**Calculated minimum direct gap and density of crystals of space group Pmn2_1**

Calculated minimum direct gap and density for 9 crystals of space group Pmn2_1. Method: PBEsol. Code: VASP.

| crystal | minimum direct gap (eV) | density (g/cm³) |
|---|---|---|
| TaBiO4 | 2.703 | 9.0 |
| LuHO2 | 4.358 | 8.1 |
| SiPbO4 | 0.346 | 7.7 |
| CdPbSe2 | 0.937 | 7.5 |
| MgPb2S3 | 0.896 | 6.2 |
| MgHg2S3 | 0.267 | 5.9 |
| MgZnTe2 | 1.657 | 4.7 |
| MgCdSe2 | 1.348 | 4.5 |
| LiCuBr2 | 1.408 | 4.2 |

TaBiO4 has the highest density in the table, 9.0 g/cm³. LiCuBr2 has the lowest, 4.2 g/cm³. Density and minimum direct gap do not follow each other here in any clear way. 3 crystals contain oxygen. Their mean density is 8.3 g/cm³. The others average 5.5 g/cm³.